Shear modulus, maximum atomic spin moment and elastic constant C33 of crystals of space group I4/mmm

So what's in the table: 6 crystals of space group I4/mmm, with shear modulus, maximum atomic spin moment and elastic constant C33 for each, worked out using PBEsol in the unnamed code.

<table>
<tr><th>crystal</th><th>shear modulus (GPa)</th><th>max. spin moment of an atom (μB)</th><th>C33 (GPa)</th></tr>
<tr><td>Ba2Fe2Se2OF2</td><td>34.56</td><td>3.29</td><td>77.6</td></tr>
<tr><td>LiNi8</td><td>92.60</td><td>0.59</td><td>267.1</td></tr>
<tr><td>Al3Fe4</td><td>68.91</td><td>2.11</td><td>189.5</td></tr>
<tr><td>ThAl8Fe4</td><td>93.80</td><td>1.38</td><td>304.0</td></tr>
<tr><td>ThMn2Ge2</td><td>67.18</td><td>1.88</td><td>200.5</td></tr>
<tr><td>CsCr2P2</td><td>25.11</td><td>1.90</td><td>55.7</td></tr>
</table>

There's a general trend here: the higher the elastic constant C33, the higher the shear modulus, more or less. ThMn2Ge2 and Al3Fe4 don't follow the trend. The elastic constant C33 of ThMn2Ge2 is 200.5 GPa, that of Al3Fe4 189.5 GPa, yet ThMn2Ge2 has the lower shear modulus: 67.18 GPa against 68.91 GPa. Of all the crystals listed, ThAl8Fe4 comes out with the highest shear modulus, 93.80 GPa, while CsCr2P2 has the lowest, 25.11 GPa.